Volumes per atom of crystals with the zinc-blende structure

Using VASP 6.6.1 at the AM05 level, we calculated the volumes per atom of 11 crystals with the zinc-blende structure. The values are listed below. No calculation was needed for the mean atomic mass, which is obtained from the formula.

```
crystal	mean atomic mass (u)	volume per atom (Å³)
CdTe	120.0	34.7
HgSe	139.8	29.3
CdSe	95.7	28.6
InAs	94.9	28.4
HgS	116.3	25.8
InP	72.9	25.5
BeTe	68.3	22.2
GaF	44.4	22.0
GaP	50.3	20.1
BAs	42.9	13.6
BN	12.4	5.8
```

At the top of the range for volume per atom is CdTe, with 34.7 Å³. At the bottom is BN, with 5.8 Å³. Crystals with a larger volume per atom tend to have a higher mean atomic mass as well, although the trend is not perfect. The trend does not hold everywhere. Compare CdTe and HgSe, with a volume per atom of 34.7 Å³ and 29.3 Å³ respectively. Although CdTe has the larger volume per atom, its mean atomic mass of 120.0 u is lower than the 139.8 u found for HgSe.